## Table of ionisation energy, band gap and electron affinity for films with (11-20) faces

This table gives the ionisation energy, band gap and electron affinity of 18 films with (11-20) faces, as obtained from LDA calculations carried out in CP2K 2026.2. All structures were taken from an earlier relaxation with PBEsol.

| crystal | crystal structure | film | ionisation energy (eV) | band gap (eV) | electron affinity (eV) |
|---|---|---|---|---|---|
| ScAlN2(11-20) | P3m1 | 8.3 Å | 4.56 | 2.181 | 2.38 |
| Si2Ge3Sn(11-20) | P3m1 | 4.1 Å, H-capped | 4.87 | 2.045 | 2.83 |
| ScAlO3(11-20) | R3c | 5.1 Å | 6.77 | 3.486 | 3.29 |
| CdHg4Te5(11-20) | R3m | 4.6 Å | 5.25 | 1.606 | 3.64 |
| CdTe(11-20) | wurtzite | 6.9 Å | 5.62 | 1.899 | 3.72 |
| GaAlN2(11-20) | P3m1 | 9.4 Å | 6.12 | 2.348 | 3.77 |
| Ga3In2As5(11-20) | R3m | 4.1 Å | 5.26 | 1.477 | 3.78 |
| CuH(11-20) | wurtzite | 5.7 Å | 4.64 | 0.767 | 3.87 |
| GaInP2(11-20) | R3m | 4.0 Å | 5.69 | 1.758 | 3.93 |
| AlAgO2(11-20) | R-3m | 4.3 Å | 5.56 | 1.449 | 4.11 |
| InAgS2(11-20) | P3m1 | 4.1 Å | 6.02 | 1.847 | 4.17 |
| Ga3AlN4(11-20) | P3m1 | 4.7 Å | 5.84 | 1.413 | 4.42 |
| Si5Ge4C(11-20) | R3m | 3.8 Å | 5.12 | 0.604 | 4.51 |
| GaInAsN(11-20) | P3m1 | 7.5 Å | 5.23 | 0.527 | 4.70 |
| Ga3AlAs4(11-20) | R3m | 6.0 Å | 5.15 | 0.179 | 4.97 |
| GaInN2(11-20) | P3m1 | 5.0 Å | 5.64 | 0.576 | 5.06 |
| ZnCdO2(11-20) | P3m1 | 5.1 Å | 6.20 | 1.112 | 5.09 |
| AlGa3As2P2(11-20) | R3m | 5.9 Å | 5.38 | 0.245 | 5.14 |

In most cases, a larger band gap goes together with a smaller electron affinity. The trend does not hold for InAgS2(11-20) and Ga3In2As5(11-20). Although InAgS2(11-20) has the larger band gap of the two (1.847 eV against 1.477 eV), its electron affinity is larger than that of Ga3In2As5(11-20) (4.17 eV against 3.78 eV).